### Volume per atom and band gap of crystals that contain bromine

The table below lists the volume per atom and band gap of 9 crystals that contain bromine, calculated with PBEsol in the unnamed plane-wave code.

| crystal | volume per atom (Å³) | band gap (eV) |
|---|---|---|
| Zn6As3BrCl2 (P31m) | 23.907 | 0.00 |
| Ni2AsBr (P-6m2) | 15.720 | 0.00 |
| Ag5AsBr2 (R-3m) | 22.222 | 0.00 |
| InAgPBr (I2_12_12_1) | 27.612 | 0.45 |
| TiBr2 (fluorite) | 23.042 | 0.74 |
| Ac2AsH2Br (P-3m1) | 22.001 | 1.23 |
| Ca2BrCl3 (P-6m2) | 34.213 | 4.04 |
| Cs4BrCl3 (Im-3m) | 34.872 | 4.95 |
| Li4BrCl3 (Pm-3m) | 17.190 | 5.92 |

A comparison of the band gap with the volume per atom reveals no clear trend for the crystals listed. Those 4 crystals that contain chlorine show a mean band gap of 3.73 eV, whereas the others show 0.48 eV.